Calculated Fermi velocity and net spin moment per atom of crystals of space group P4/mmm

Listed: 11 crystals of space group P4/mmm, with their Fermi velocity and net spin moment per atom from PBEsol calculations in FLEUR MaX-R8.1.

| crystal | mean Fermi velocity (×10⁵ m/s) | net moment per atom (μB) |
|---|---|---|
| MnAl2Ir | 4.2 | 0.39 |
| Al2CoNi | 3.8 | 0.12 |
| ZnFe2Ni | 3.8 | 1.35 |
| LaMnZn2 | 3.7 | 0.82 |
| Mn2CoPd | 3.2 | 2.23 |
| MnNiO2 | 3.2 | 1.47 |
| Co2NiRh | 2.8 | 1.18 |
| Fe3Ni | 2.4 | 2.07 |
| Mn2FeNi | 2.4 | 1.84 |
| FeCoO2 | 1.4 | 1.73 |
| Ho2ZnPd | 0.4 | 1.81 |

Crystals with a larger net spin moment per atom mostly have a lower Fermi velocity. An exception: the net spin moment per atom of Mn2CoPd is larger than that of FeCoO2 (2.23 μB against 1.73 μB), but its Fermi velocity is higher (3.2 ×10⁵ m/s against 1.4 ×10⁵ m/s).

The net spin moment per atom of Mn2FeNi, 1.84 μB, is close to that of Ho2ZnPd, 1.81 μB. Their Fermi velocities, 2.4 ×10⁵ m/s and 0.4 ×10⁵ m/s, are not. Mean net spin moment per atom: 1.75 μB for the 4 crystals that contain iron, 1.15 μB for the rest. Mn2CoPd has the largest net spin moment per atom in the table, 2.23 μB, and Al2CoNi the smallest, 0.12 μB.